# A look at surface energy and mean nearest-neighbour distance in films that contain copper

The table below gathers 12 films that contain copper and gives their surface energy and mean nearest-neighbour distance, all calculated with SevenNet-l3i5 in SevenNet 0.13.0.

| crystal | crystal structure | film | surface energy (J/m²) | mean nearest-neighbour distance (Å) |
|---|---|---|---|---|
| Co6Cu(11-20) | R-3m | 6.1 Å | 2.7 | 2.3689 |
| GaCuO2(11-20) | P6_3/mmc | 4.5 Å | 0.9 | 1.8518 |
| LaCuSO(100) | P4/nmm | 5.9 Å | 0.7 | 2.2718 |
| CoCu2(001) | I4/mmm | 16.9 Å | 1.3 | 2.4699 |
| AlCuTe2(11-20) | R-3m | 4.0 Å | 0.0 | 2.4895 |
| NiCuSe2S2(110) | P2/m | 11.6 Å | 0.1 | 2.2757 |
| Al6Ni5Cu(010) | Cmmm | 12.2 Å | 1.5 | 2.4756 |
| CoCuPt2(110) | Pmmm | 6.5 Å | 1.7 | 2.5812 |
| Cu3Sn(0001) | P6_3/mmc | 6.4 Å | 0.9 | 2.6323 |
| Co3Cu2(001) | C2/m | 11.8 Å | 1.9 | 2.4449 |
| CuAgO2(010) | C2/m | 4.2 Å | 1.5 | 1.9382 |
| AlInCu2O4(10-10) | P-3m1 | 13.5 Å | 0.3 | 1.9013 |

At one end of the range stands Co6Cu(11-20), whose surface energy of 2.7 J/m² is the highest here. At the other end is AlCuTe2(11-20), with 0.0 J/m². Knowing the mean nearest-neighbour distance of a crystal here says little about its surface energy, as the two do not follow each other in any clear way.

A near tie in mean nearest-neighbour distance (2.4699 Å for CoCu2(001), 2.4895 Å for AlCuTe2(11-20)) does not carry over to the surface energy, which is 1.3 J/m² for CoCu2(001) and 0.0 J/m² for AlCuTe2(11-20). Among the 4 entries that contain cobalt, the mean surface energy is 1.9 J/m², while for the others it is 0.7 J/m².